### Formation energy, Poisson's ratio and linear thermal expansion coefficient at 300 K for crystals that contain antimony

For 19 crystals that contain antimony I ran PBEsol calculations in VASP. The table gives the resulting formation energy, Poisson's ratio and linear thermal expansion coefficient at 300 K.

| crystal | structure | formation energy (eV/atom) | Poisson's ratio | linear thermal expansion at 300 K (×10⁻⁶/K) |
|---|---|---|---|---|
| LaAuSb2 | P4/nmm | −0.81 | 0.3018 | 14.86 |
| AlIn4Sb5 | I-4m2 | −0.07 | 0.2904 | 3.59 |
| Ga2SbAs | P3m1 | −0.17 | 0.2583 | 6.15 |
| AlGaIn2Sb4 | P-42m | −0.08 | 0.2823 | 4.39 |
| GaIn3Sb4 | P-43m | −0.07 | 0.2873 | 5.71 |
| NbV3Fe4Sb4 | P-43m | −0.30 | 0.3371 | 7.22 |
| Ba2Mg4Sb3As | Cm | −0.81 | 0.2288 | 13.12 |
| TaRuSb | half-Heusler | −0.36 | 0.3281 | 5.66 |
| BaMg2SbAs | C2/m | −0.85 | 0.2221 | 13.12 |
| BSb | zinc blende | 0.37 | 0.1819 | 4.53 |
| MoSb | WC type | 0.21 | 0.2821 | 5.61 |
| Li9Bi2Sb | Immm | −0.60 | 0.1866 | 33.34 |
| GaIn2Sb3 | I-4m2 | −0.07 | 0.2859 | 5.59 |
| AlGaInSb3 | Imm2 | −0.08 | 0.2737 | 4.31 |
| LuY3Ni4Sb4 | P-43m | −0.94 | 0.2441 | 10.52 |
| Y4SbP3 | Pm-3m | −1.47 | 0.2315 | 10.07 |
| Ga4SbAs2P | R3m | −0.25 | 0.2626 | 6.38 |
| Al4SbAs3 | P-43m | −0.33 | 0.2706 | 4.00 |
| Sc4Ni3PdSb4 | P-43m | −0.97 | 0.2592 | 9.76 |

A larger linear thermal expansion coefficient at 300 K tends to go with a lower formation energy, though not in every case. Compare GaIn3Sb4 and Al4SbAs3. The linear thermal expansion coefficient at 300 K of GaIn3Sb4 is larger (5.71 ×10⁻⁶/K against 4.00 ×10⁻⁶/K), but its formation energy, −0.07 eV/atom, is higher than that of Al4SbAs3, −0.33 eV/atom. The linear thermal expansion coefficient at 300 K is largest for Li9Bi2Sb, with 33.34 ×10⁻⁶/K, and smallest for AlIn4Sb5, with 3.59 ×10⁻⁶/K.